Calculations with PBE+D3(BJ) in Quantum ESPRESSO supply the effective hole mass and mean nearest-neighbour distance of the 11 crystals that contain sulfur gathered in the following table.

| crystal | structure | hole mass (mₑ) | mean nearest-neighbour distance (Å) |
|---|---|---|---|
| Bi2Sb2Se3S3 | R3m | 0.4 | 2.7880 |
| Bi4S4ICl3 | Pm | 0.7 | 2.7530 |
| In2SeS | P-6m2 | 0.2 | 2.6002 |
| Sb2S3 | P-3m1 | 0.6 | 2.7043 |
| Al2Cu2Bi2S3Cl8 | P6_3/m | 0.5 | 2.2384 |
| Bi4S4I3Cl | Pm | 0.6 | 2.8021 |
| Al4TeSe2S | R3m | 0.3 | 2.4717 |
| MgS | rock salt | 0.5 | 2.5761 |
| Sb2Te2S | R3m | 0.1 | 2.9015 |
| Ga4TeSe2S | R3m | 0.3 | 2.4664 |
| GaInSeS | Cm | 0.3 | 2.4488 |

Judging from this table, the effective hole mass says little about the mean nearest-neighbour distance. Among the 3 crystals that contain chlorine, the mean effective hole mass is 0.6 mₑ, compared with 0.3 mₑ for the remaining ones.